Calculations with PBE+D4 in VASP give the lattice parameter a and density shown here. The set holds 9 crystals of space group I4/mmm. One column is different. The mean atomic mass comes from the formula, not from the calculations.

| crystal | mean atomic mass (u) | a (Å) | density (g/cm³) |
|---|---|---|---|
| Ca | 40 | 4.448 | 1.6 |
| Ba2CaN2 | 69 | 4.082 | 4.5 |
| Ca2Bi | 96 | 4.811 | 4.9 |
| Ba2BeN2 | 62 | 4.077 | 5.1 |
| KLaBi | 129 | 5.101 | 5.3 |
| Sr2Bi | 128 | 5.080 | 5.5 |
| Ba2ZnN2 | 74 | 4.148 | 5.5 |
| Ba2Bi | 161 | 5.291 | 6.0 |
| BaLaBi | 162 | 5.001 | 6.9 |

- Look at density and mean atomic mass side by side. A higher density usually comes with a higher mean atomic mass.
- Take Ba2ZnN2 and KLaBi. Ba2ZnN2 has the higher density, 5.5 g/cm³ against 5.3 g/cm³. But its mean atomic mass is lower, 74 u against 129 u.
- Of the two, KLaBi has the heavier atoms. Still, it is the less dense one. Its atoms take up more room: 40.453 Å³ per atom against 22.209 Å³ for Ba2ZnN2. Density is mean atomic mass over volume per atom, so this explains it.
- Split the table in two. The 3 crystals that contain calcium average 3.7 g/cm³ in density, the others 5.7 g/cm³.